Density of states near the Fermi level and Fermi velocity of crystals of the CsCl type

The calculations cover 7 crystals of the CsCl type. They were run with WC in Elk 10.4.9. The table collects the resulting density of states near the Fermi level and Fermi velocity. The geometries come from an earlier relaxation with r2SCAN. Note the difference in origin: the mean atomic mass is set by the formula, while the other values are calculated.

| crystal | DOS within 0.2 eV of the Fermi level (states/eV per atom) | mean atomic mass (u) | mean Fermi velocity (×10⁵ m/s) |
|---|---|---|---|
| ZnCu | 0.25 | 64 | 12.888 |
| AlPd | 0.32 | 67 | 9.751 |
| VMo | 0.69 | 73 | 6.608 |
| VRe | 0.49 | 119 | 5.108 |
| LaAl | 0.44 | 83 | 4.278 |
| LaIn | 0.62 | 127 | 3.434 |
| VRu | 1.67 | 76 | 2.996 |

VRu has the highest density of states near the Fermi level here, 1.67 states/eV per atom. ZnCu has the lowest, 0.25 states/eV per atom. Crystals with a higher density of states near the Fermi level mostly have a lower Fermi velocity. This is a tendency, not a strict rule.

One exception is VMo against LaAl. VMo has the higher density of states near the Fermi level (0.69 states/eV per atom against 0.44 states/eV per atom). Yet its Fermi velocity is higher: 6.608 ×10⁵ m/s against 4.278 ×10⁵ m/s. The 3 crystals that contain vanadium have a mean density of states near the Fermi level of 0.95 states/eV per atom. The others have a mean of 0.41 states/eV per atom.